The table below lists the maximum atomic spin moment, change in volume per atom and distance to the site's neighbours of 10 point defects in crystals that contain barium. All values were calculated with r2SCAN in VASP.

| crystal | crystal structure | defect | max. spin moment of an atom (μB) | change in volume (%) | mean distance to neighbours (Å) |
|---|---|---|---|---|---|
| BaIF | P4/nmm | 12.5% S | 0.521 | −1.26 | 3.93 |
| BaCl2 | fluorite | Y-doped, cell of 24 atoms | 0.661 | −3.39 | 2.98 |
| BaO | NiAs type | Rb-doped, cell of 36 atoms | 0.055 | 0.49 | 2.92 |
| Ba2MnMoO6 | Fm-3m | 25% Rb | 4.106 | −2.84 | 2.90 |
| BaCoO3 | P6_3/mmc | 25% Sr | 0.805 | −2.20 | 2.86 |
| BaSrO2 | P-6m2 | N-doped, cell of 36 atoms | 0.556 | 0.76 | 2.71 |
| Ba2HfO4 | I4/mmm | Lu-doped, cell of 35 atoms | 0.235 | 1.36 | 2.17 |
| BaTiO3 | P4mm | 12.5% Mg | 0.212 | 0.92 | 2.11 |
| Ba2ZnWO6 | Fm-3m | V-doped, cell of 40 atoms | 0.110 | −1.23 | 1.90 |
| Ba2MgB2O6 | R-3m | 12.5% Si | 0.184 | 1.28 | 1.61 |

Of all entries, BaIF with 12.5% S has the largest distance to the site's neighbours (3.93 Å) and Ba2MgB2O6 with 12.5% Si has the smallest distance to the site's neighbours (1.61 Å). There is a general tendency for a larger distance to the site's neighbours to go with a smaller change in volume per atom. Do not expect it to hold for every pair. The trend does not hold for BaIF with 12.5% S compared with Ba2MnMoO6 with 25% Rb. Although BaIF with 12.5% S has the larger distance to the site's neighbours, 3.93 Å against 2.90 Å, its change in volume per atom of −1.26 % is larger than the −2.84 % of Ba2MnMoO6 with 25% Rb. The distance to the site's neighbours barely separates Rb-doped BaO from Ba2MnMoO6 with 25% Rb, 2.92 Å against 2.90 Å, while the change in volume per atom does: 0.49 % for Rb-doped BaO and −2.84 % for Ba2MnMoO6 with 25% Rb.